Calculated Poisson's ratio, longitudinal speed of sound and elastic constant C33 for crystals that contain sulfur

In the following table, 9 crystals that contain sulfur are compared by their Poisson's ratio, longitudinal speed of sound and elastic constant C33. These values come from calculations with PET-OMAD-S+D3(BJ) in UPET.

| crystal | Poisson's ratio | longitudinal speed of sound (km/s) | C33 (GPa) |
|---|---|---|---|
| Cd5Te2Se2S (R3m) | 0.38 | 3.464 | 82.83 |
| NaTaSeS (P-6m2) | 0.24 | 4.563 | 141.67 |
| Mg3Te2S (P3m1) | 0.38 | 4.084 | 68.99 |
| BaHfS3 (P4mm) | 0.26 | 5.036 | 185.32 |
| Mg2AlAgS4 (I-42m) | 0.37 | 5.479 | 79.08 |
| Zn5Te2Se2S (R3m) | 0.32 | 4.201 | 115.26 |
| Zn2Cd2TeS3 (P3m1) | 0.37 | 4.073 | 124.09 |
| Zn6SeS5 (P-4m2) | 0.32 | 5.165 | 103.75 |
| Be3CdSe3S (R3m) | 0.31 | 5.118 | 135.79 |

Of the crystals in the table, BaHfS3 has the highest elastic constant C33, at 185.32 GPa, and Mg3Te2S has the lowest elastic constant C33, at 68.99 GPa. The Poisson's ratio and the elastic constant C33 tend to move in opposite directions, so a higher Poisson's ratio usually comes with a lower elastic constant C33. An exception is Zn2Cd2TeS3: its Poisson's ratio is higher than that of Zn6SeS5 (0.37 against 0.32), yet its elastic constant C33 is higher (124.09 GPa against 103.75 GPa). The mean elastic constant C33 is 97.79 GPa for the 4 crystals that contain tellurium and 129.12 GPa for the others.